## Crystals of space group P2_1/c: minimum optical phonon frequency, lattice parameter b and mean nearest-neighbour distance

We calculate the minimum optical phonon frequency, lattice parameter b and mean nearest-neighbour distance of 7 crystals of space group P2_1/c with CHGNet 0.3.0 in the chgnet package and collect the values in the table below. The formula alone fixes the mean atomic mass, so it is not a calculated result.

```
crystal    min. optical phonon at Γ (cm⁻¹)  mean atomic mass (u)   b (Å)  mean nearest-neighbour distance (Å)
TaNO                                 93.39                    70  5.0613                               2.0330
La2NiSnO6                            64.77                    55  5.8145                               2.1559
Ca2VSbO6                            100.91                    35  5.4676                               2.0648
Ca2VInO6                           -416.50                    34  5.4255                               2.0274
Ca2VGaO6                           -188.92                    30  5.3646                               1.9937
Ca2ScVO6                           -304.53                    27  5.4390                               2.0113
Na2Be2O3                            115.70                    16  5.2737                               1.8102
```

The minimum optical phonon frequency ranges from -416.50 cm⁻¹ for Ca2VInO6 to 115.70 cm⁻¹ for Na2Be2O3. The minimum optical phonon frequency and the lattice parameter b show no clear relation in this table.

Check the table for negative frequencies first. Each one represents an imaginary mode, and a single imaginary mode is enough to show that the structure is unstable in this form.